### Point defects in crystals that contain aluminium: calculated gap between filled and empty levels and maximum atomic spin moment

The table that follows reports the gap between filled and empty levels and maximum atomic spin moment of 8 point defects in crystals that contain aluminium, each calculated with HSEsol in the unnamed plane-wave code. The calculations start from structures that had already been relaxed with r2SCAN.

```
crystal	crystal structure	defect	gap between filled and empty levels (eV)	max. spin moment of an atom (μB)
AlGa3O6	R3	Zn-doped, cell of 40 atoms	0.0	0.1
TaAlO4	Pbcn	W-doped, cell of 48 atoms	1.4	0.4
AlGa7N8	Cm	Si-doped, cell of 48 atoms	0.9	0.2
MnAlO3	P-1	F-doped, cell of 30 atoms	2.2	4.0
AlGaIn2As2P2	Fmm2	Fe-doped, cell of 32 atoms	0.8	3.7
Al3GaO6	Cm	Al vacancy (site 2 of 3), cell of 29 atoms	1.6	0.8
Al5In3N8	Pm	Ti-doped, cell of 32 atoms	0.4	0.7
Sc2AlGaO6	R3	Si-doped, cell of 40 atoms	0.1	0.1
```

Crystals with a larger gap between filled and empty levels tend to have a larger maximum atomic spin moment as well. The trend does not hold for W-doped TaAlO4 and Fe-doped AlGaIn2As2P2. Although the gap between filled and empty levels of W-doped TaAlO4, 1.4 eV, is larger than that of Fe-doped AlGaIn2As2P2, 0.8 eV, its maximum atomic spin moment is smaller, at 0.4 μB against 3.7 μB. Si-doped AlGa7N8 and Ti-doped Al5In3N8 likewise do not follow the pattern: with a gap between filled and empty levels of 0.9 eV, Si-doped AlGa7N8 lies above Ti-doped Al5In3N8 at 0.4 eV, but the maximum atomic spin moment of Si-doped AlGa7N8, 0.2 μB, is smaller than the 0.7 μB found for Ti-doped Al5In3N8. Of all the entries, F-doped MnAlO3 reaches the largest gap between filled and empty levels, 2.2 eV, whereas Zn-doped AlGa3O6 shows the smallest, 0.0 eV. The 5 crystals that contain gallium have a mean gap between filled and empty levels of 0.7 eV, while the others average 1.3 eV.